I calculated the mean nearest-neighbour distance and minimum direct gap of 12 crystals that contain oxygen with PBE+D3 in CP2K, and the results are in the table below.

| crystal | structure | mean nearest-neighbour distance (Å) | minimum direct gap (eV) |
|---|---|---|---|
| ZnGeO3 | R3c | 1.920 | 1.2 |
| LaAlO3 | I4/mcm | 2.035 | 3.5 |
| BPO4 | P3_121 | 1.487 | 7.2 |
| In2O3 | R-3 | 2.147 | 1.0 |
| Mg3Zn4O7 | R3m | 1.999 | 1.1 |
| Li2AlGaO4 | C2/m | 1.979 | 4.9 |
| LiP2HO6 | R32 | 1.652 | 2.9 |
| KClO4 | F-43m | 1.768 | 4.8 |
| SiO2 | Fddd | 1.619 | 6.8 |
| Ba2BiSbO6 | R-3 | 2.229 | 2.1 |
| Al2O3 | C2/m | 1.794 | 4.8 |
| ZnO | P6_3mc | 1.998 | 0.6 |

The minimum direct gap ranges from 0.6 eV for ZnO to 7.2 eV for BPO4. Crystals with a larger minimum direct gap mostly have a smaller mean nearest-neighbour distance. Compare Li2AlGaO4 and LiP2HO6: the minimum direct gap is larger for Li2AlGaO4 (4.9 eV, against 2.9 eV), but the mean nearest-neighbour distance is larger (1.979 Å, against 1.652 Å). Of Ba2BiSbO6 and ZnO, Ba2BiSbO6 has the larger minimum direct gap, 2.1 eV to 0.6 eV, and still its mean nearest-neighbour distance (2.229 Å) is larger than that of ZnO (1.998 Å). So this pair breaks the tendency too. Taking the 3 crystals that contain zinc on their own, their minimum direct gap averages 1.0 eV, against 4.2 eV for the rest.

These results don't settle whether the crystals can be made. Some of them exist only on paper.